### Summary of density and volume per atom for crystals with the Heusler structure that contain bismuth

For 6 crystals with the Heusler structure that contain bismuth, the density and volume per atom were calculated with PBE in VASP. The results are given in the following table. The mean atomic mass listed in the table is obtained from the formula and not from the calculations.

```
crystal  density (g/cm³)  mean atomic mass (u)  volume per atom (Å³)
RbTl2Bi            8.137                175.80                 35.88
KTl2Bi             7.984                164.21                 34.15
Eu2HgBi            9.489                178.37                 31.22
NaTl2Bi            8.556                160.18                 31.09
Li2AgBi            7.228                 82.68                 18.99
TiCo2Bi           10.305                 93.68                 15.10
```

Of the crystals in the table, RbTl2Bi has the largest volume per atom, at 35.88 Å³, and TiCo2Bi has the smallest, at 15.10 Å³. In general, crystals with a larger volume per atom also have a higher mean atomic mass, although the relation is not strict. One exception is RbTl2Bi, compared with Eu2HgBi. Although the volume per atom of RbTl2Bi is larger (35.88 Å³ against 31.22 Å³), its mean atomic mass (175.80 u) is lower than that of Eu2HgBi (178.37 u). Where only one element changes, moving down a group of the periodic table, the volume per atom rises at each step: NaTl2Bi 31.09 Å³, KTl2Bi 34.15 Å³, RbTl2Bi 35.88 Å³. Averaged over the 3 crystals that contain thallium, the volume per atom is 33.71 Å³. For the others, the average is 21.77 Å³. With PBE, volumes generally come out slightly too large, which makes the densities slightly too low.